We calculated the density and lattice parameter a of 13 crystals of the CsCl type with PBE, using ABINIT 10.8.3, and collected the results in the table below. The mean atomic mass in the table comes straight from the formula, not from the calculations.

| crystal | density (g/cm³) | a (Å) | mean atomic mass (u) |
|---|---|---|---|
| CsH | 3.9 | 3.856 | 67.0 |
| CsI | 4.3 | 4.665 | 129.9 |
| CaIn | 4.4 | 3.867 | 77.4 |
| AlCu | 5.6 | 2.990 | 45.3 |
| TiZn | 6.0 | 3.146 | 56.6 |
| AlCo | 6.2 | 2.850 | 43.0 |
| CsAu | 6.6 | 4.367 | 164.9 |
| VFe | 7.4 | 2.887 | 53.4 |
| AlRh | 8.0 | 3.002 | 64.9 |
| ZnAg | 8.9 | 3.183 | 86.6 |
| LiAu | 11.1 | 3.123 | 102.0 |
| AlPt | 12.5 | 3.090 | 111.0 |
| AlIr | 13.3 | 3.016 | 109.6 |

The largest lattice parameter a in the table belongs to CsI (4.665 Å), and the smallest to AlCo (2.850 Å). Crystals with a higher mean atomic mass tend to have a larger lattice parameter a as well, though not in every case. The trend does not hold for AlPt and CsH. The mean atomic mass is 111.0 u for AlPt and 67.0 u for CsH, while the lattice parameter a is 3.090 Å for AlPt, which is smaller than the 3.856 Å of CsH. The same happens with AlIr and CaIn. The mean atomic mass of AlIr, at 109.6 u, is higher than the 77.4 u of CaIn, but the lattice parameter a of AlIr is smaller, at 3.016 Å against 3.867 Å.